**A table of computed volume per atom, band gap and density for crystals that contain mercury**

The table lists 10 crystals that contain mercury with their volume per atom, band gap and density. We calculated these values with PBE+D3, using GPAW. We list the mean atomic mass for reference. It derives from the formula, not from the calculations.

```
crystal       structure  mean atomic mass (u)  volume per atom (Å³)  band gap (eV)  density (g/cm³)
HgSe        zinc blende                   140                 29.38           0.00             7.90
HgZnTe2            P3m1                   130                 31.53           0.00             6.86
HgS         zinc blende                   116                 25.89           0.00             7.46
HgTe             P3_121                   164                 30.95           0.24             8.80
Ca2CdHgS4          P3m1                    65                 28.16           0.99             3.84
HgTe        zinc blende                   164                 35.03           0.00             7.78
ZnHgS2            P-4m2                    83                 22.45           0.60             6.10
BaHg          CsCl type                   169                 35.74           0.00             7.85
Zn3HgSe2S2         P3m1                    77                 22.49           0.23             5.71
SrHg          CsCl type                   144                 30.91           0.00             7.74
```

HgTe (P3_121) has the highest density in the table, at 8.80 g/cm³. Ca2CdHgS4 has the lowest, at 3.84 g/cm³. A higher density usually goes with a higher mean atomic mass in this set.

HgSe and HgTe (zinc blende) run against this trend. HgSe has the higher density (7.90 g/cm³ against 7.78 g/cm³). Yet its mean atomic mass is lower (140 u against 164 u). We obtain density as mean atomic mass over volume per atom. A factor of 1.6605 converts u/Å³ to g/cm³. The series HgS 7.46 g/cm³, HgSe 7.90 g/cm³, HgTe (zinc blende) 7.78 g/cm³ replaces one element by its heavier group neighbours. The density rises at some steps and falls at others.

PBE+D3 usually gives band gaps that are smaller than measured.